Computed band gap, volume per atom and density of selected crystals of space group Cc that contain oxygen

The band gap, volume per atom and density of 6 crystals of space group Cc that contain oxygen were obtained from PBE calculations performed with the unnamed plane-wave code and are collected in the table.

```
crystal,band gap (eV),volume per atom (Å³),density (g/cm³)
HfTiN2O,1.774,11.710,7.67
Lu4NbGaO10,3.434,14.874,7.13
Lu4NbInO10,2.937,15.721,7.05
Lu4NbAlO10,3.540,14.451,7.04
BaSrIn2O5,1.033,16.788,5.88
TaAlN2O,3.076,16.568,5.05
```

The highest density in the table is found for HfTiN2O (7.67 g/cm³), and the lowest for TaAlN2O (5.05 g/cm³). A higher density is, in most cases, accompanied by a smaller volume per atom. Not every pair fits. For Lu4NbGaO10 the density is 7.13 g/cm³ and the volume per atom is 14.874 Å³. For Lu4NbAlO10 they are 7.04 g/cm³ and 14.451 Å³. The volume per atom of Lu4NbGaO10 is larger, although its density is higher. For the density, the mean atomic mass is divided by the volume per atom. When u and Å³ are used, a factor of 1.6605 yields the density in g/cm³. As a rule, smaller band gaps are calculated with PBE than are measured. No conclusion on whether each of these crystals can be made is drawn from calculations of this kind. Some exist only on paper.